For 9 crystals that contain titanium, the table gives the density and mean nearest-neighbour distance. These are calculated values, obtained with CHGNet 0.3.0 in the chgnet package. The mean atomic mass is not a calculated result. It follows directly from the chemical formula.

```
crystal    structure  mean atomic mass (u)  density (g/cm³)  mean nearest-neighbour distance (Å)
La2Ti2O7       Fd-3m                 44.14            5.597                               2.0771
Ti3MoSi8        C222                 38.69            4.590                               2.5391
BaSrTi2O6       I4mm                 41.67            5.348                               2.0807
TiVBe4         F-43m                 22.48            3.606                               2.3361
Ti8Al4CN3      P-3m1                 34.06            4.203                               2.2781
Ti2SnC      P6_3/mmc                 56.61            6.169                               2.3531
TiSi       rock salt                 37.98            3.919                               2.5246
Ti5NbN6         C2/m                 34.69            5.856                               2.1228
RbLaTiO4        I4mm                 48.03            4.649                               2.2077
```

At 6.169 g/cm³, Ti2SnC tops the table in density, while TiVBe4 sits at the bottom with 3.606 g/cm³. The density mostly follows the mean atomic mass. Crystals whose mean atomic mass is higher generally show a higher density. Compare RbLaTiO4 with Ti5NbN6. The mean atomic mass is 48.03 u for RbLaTiO4 and 34.69 u for Ti5NbN6, so RbLaTiO4 has the higher mean atomic mass. Even so, its density is lower: 4.649 g/cm³ against 5.856 g/cm³. Although the atoms of RbLaTiO4 are heavier than those of Ti5NbN6, each takes more room (17.158 Å³ against 9.836 Å³). As density is mean atomic mass divided by volume per atom, this makes RbLaTiO4 the less dense one.